Computed density of states near the Fermi level, Fermi velocity and net spin moment per atom of selected crystals of three elements

The table below gives the density of states near the Fermi level, Fermi velocity and net spin moment per atom of 10 crystals of three elements, all calculated with WC in FLEUR. The calculations start from structures relaxed beforehand with PBE.

```
crystal	DOS within 0.2 eV of the Fermi level (states/eV per atom)	mean Fermi velocity (×10⁵ m/s)	net moment per atom (μB)
Al2CoCu (P4/mmm)	0.40	5.54	0.11
GaNi2Ru (Heusler)	1.46	1.56	0.28
Hf2TiMo (Heusler)	1.66	3.54	0.41
TiFe2Mo (P4/mmm)	0.87	2.95	0.45
Ni2PdPt (R-3m)	1.57	2.85	0.50
TiAl2Pt (Heusler)	0.69	2.85	0.53
FePt2Ir (Heusler)	1.24	2.97	0.78
CoPdPt (P3m1)	1.11	3.68	0.87
TiCo2Mo (Heusler)	0.81	2.95	0.89
Fe2CoPt (R3m)	0.90	3.08	1.86
```

No crystal in the table exceeds the net spin moment per atom of Fe2CoPt, which is 1.86 μB, and none falls below that of Al2CoCu, which is 0.11 μB. Sorting the crystals by net spin moment per atom leaves the density of states near the Fermi level without any clear pattern. Among the entries, 3 crystals contain iron. Their mean net spin moment per atom is 1.03 μB, while that of the others is 0.51 μB.